## Calculated maximum zone-centre phonon frequency without LO shift and mean nearest-neighbour distance for crystals of three elements

Listed here are 10 crystals of three elements with their maximum zone-centre phonon frequency without LO shift and mean nearest-neighbour distance, as calculated with PBE in the unnamed code.

| crystal | structure | max. phonon at Γ, no LO shift (cm⁻¹) | mean nearest-neighbour distance (Å) |
|---|---|---|---|
| Ga3Sb2As | Imm2 | 238.97 | 2.56 |
| Sc4Se3S | Pm-3m | 247.23 | 2.71 |
| EuGdO2 | R3m | 345.82 | 2.30 |
| Hf4AlN3 | P6_3/mmc | 535.81 | 2.34 |
| BaSnO3 | cubic perovskite | 567.96 | 2.26 |
| AlAgO2 | R-3m | 586.47 | 2.11 |
| Zr2GeO6 | Immm | 640.01 | 2.14 |
| Be3HgO4 | I-42m | 668.00 | 1.77 |
| ZrHfO4 | I4_1md | 757.46 | 2.10 |
| TiSi2O6 | C2 | 1085.92 | 1.65 |

The mean nearest-neighbour distance ranges from 1.65 Å for TiSi2O6 to 2.71 Å for Sc4Se3S. I see a general tendency for the maximum zone-centre phonon frequency without LO shift to be lower in crystals whose mean nearest-neighbour distance is larger. Sc4Se3S has a larger mean nearest-neighbour distance than Ga3Sb2As (2.71 Å against 2.56 Å), yet its maximum zone-centre phonon frequency without LO shift is higher: 247.23 cm⁻¹ against 238.97 cm⁻¹.